## Crystals that contain carbon: calculated elastic constant C33, elastic constant C13 and density

For 16 crystals that contain carbon, the elastic constant C33, elastic constant C13 and density given below were obtained from PET-MAD-S 1.6 calculations performed with UPET 0.3.1.

| crystal | structure | C33 (GPa) | C13 (GPa) | density (g/cm³) |
|---|---|---|---|---|
| TaW2Mo2C5 | P3m1 | 671.7 | 136.2 | 12.44 |
| GeSn5C2 | R3m | 108.8 | 44.8 | 6.46 |
| Si3Sn4C | P3m1 | 139.0 | 40.6 | 4.80 |
| Rb4Cd2CS2 | P4/mmm | 36.6 | 10.4 | 3.95 |
| TiWPC | P-6m2 | 381.7 | 164.8 | 9.19 |
| Si2GeSnC2 | P3m1 | 302.1 | 65.7 | 4.87 |
| ZrSi8SnC10 | R3m | 459.5 | 65.3 | 4.01 |
| TaSi4Ge4C | R3m | 184.2 | 68.7 | 5.13 |
| SiSn2C5 | P3m1 | 376.9 | 102.3 | 5.51 |
| Al2TeC | R3m | 132.6 | 32.2 | 4.18 |
| ZrHfAl4C5 | R3m | 369.7 | 64.9 | 5.54 |
| Ti2GeSnC2 | P3m1 | 212.0 | 88.8 | 5.15 |
| Zr7C3N4 | R-3m | 377.6 | 129.5 | 6.88 |
| Hf5C2N3 | I4/mmm | 511.6 | 74.2 | 13.29 |
| Hf2Nb2C3N | R3m | 427.6 | 159.0 | 10.54 |
| Al2CS | R-3m | 378.5 | 34.8 | 3.41 |

Among the crystals considered, TaW2Mo2C5 has the highest elastic constant C33 (671.7 GPa) and Rb4Cd2CS2 the lowest (36.6 GPa). The elastic constant C13 tends to be higher where the elastic constant C33 is higher, although the trend is not strict. Not all crystals follow this pattern. The elastic constant C33 is higher for Al2CS (378.5 GPa) than for TaSi4Ge4C (184.2 GPa), whereas the elastic constant C13 of Al2CS (34.8 GPa) is lower than that of TaSi4Ge4C (68.7 GPa). Averaged over the 4 crystals that contain germanium, the elastic constant C33 is 201.8 GPa, and over the others 355.2 GPa.